The table lists 15 crystals of space group P3m1 with their formation energy and density. We calculated these values with PBE+D3(BJ), using VASP 6.6.1.

<table>
<tr><th>crystal</th><th>formation energy (eV/atom)</th><th>density (g/cm³)</th></tr>
<tr><td>In3B5Sb8</td><td>0.435</td><td>6.7</td></tr>
<tr><td>SiPbAs2</td><td>0.138</td><td>5.6</td></tr>
<tr><td>As2PCl</td><td>-0.054</td><td>4.4</td></tr>
<tr><td>GeSeS</td><td>-0.228</td><td>4.9</td></tr>
<tr><td>PtAsBr</td><td>-0.326</td><td>8.8</td></tr>
<tr><td>NbWSn2S8</td><td>-0.571</td><td>5.4</td></tr>
<tr><td>TaPbPCl</td><td>-0.588</td><td>8.4</td></tr>
<tr><td>Zn4TeSe2S</td><td>-0.596</td><td>5.2</td></tr>
<tr><td>V4Te3Se2S3</td><td>-0.622</td><td>5.9</td></tr>
<tr><td>TaNbW2Se8</td><td>-0.678</td><td>8.6</td></tr>
<tr><td>Mo4TeSe3S4</td><td>-0.764</td><td>6.4</td></tr>
<tr><td>V2TeS3</td><td>-0.796</td><td>5.0</td></tr>
<tr><td>K2Al2Se3S</td><td>-0.884</td><td>3.1</td></tr>
<tr><td>NbVW2S8</td><td>-1.000</td><td>6.1</td></tr>
<tr><td>TaWMo2S8</td><td>-1.020</td><td>6.4</td></tr>
</table>

The density reaches its maximum of 8.8 g/cm³ for PtAsBr. Its minimum, 3.1 g/cm³, belongs to K2Al2Se3S. In this set, the formation energy does not follow the density in any clear way. Averaged over the 3 crystals that contain tantalum, the density is 7.8 g/cm³. The other crystals give a mean of 5.6 g/cm³.